Computed volume per atom and Debye temperature for crystals that contain cadmium

Using PBEsol as implemented in Quantum ESPRESSO, we computed the volume per atom and Debye temperature of 15 crystals that contain cadmium. The table below summarizes these values.

\begin{tabular}{lrrr}
\hline
crystal & structure & volume per atom (Å³) & elastic Debye temperature (K) \\
\hline
Cd3TeSeS & P3m1 & 28.996 & 178.8 \\
MgCdHgSe3 & P3m1 & 27.747 & 177.0 \\
ZnCd2Te3 & I-4m2 & 32.116 & 176.8 \\
Ba3Zn2Cd & P-3m1 & 33.174 & 175.9 \\
MgZnCd2Se4 & Amm2 & 26.104 & 210.4 \\
CdS & wurtzite & 24.839 & 217.1 \\
ZnBeCdTe3 & P3m1 & 27.959 & 215.3 \\
CdHg4Te5 & I-4m2 & 34.719 & 139.6 \\
ZnIn4CdO8 & F-43m & 13.235 & 383.3 \\
Cd2TeSe & Cm & 31.195 & 165.8 \\
Zn2CdBr4F2 & I4/mmm & 24.263 & 211.5 \\
ZnCd3Te4 & P-43m & 32.618 & 173.1 \\
BaSrCd4As4 & C2/m & 25.992 & 239.7 \\
MgZn2CdS4 & P3m1 & 21.343 & 291.9 \\
Cd3PbTe4 & P-43m & 37.286 & 89.8 \\
\hline
\end{tabular}

The values of the Debye temperature span from 89.8 K, found for Cd3PbTe4, to 383.3 K, found for ZnIn4CdO8. Crystals with a larger volume per atom tend to have a lower Debye temperature. Compare Ba3Zn2Cd with Cd2TeSe. The volume per atom is larger for Ba3Zn2Cd (33.174 Å³ against 31.195 Å³), but the Debye temperature of Ba3Zn2Cd is higher (175.9 K against 165.8 K).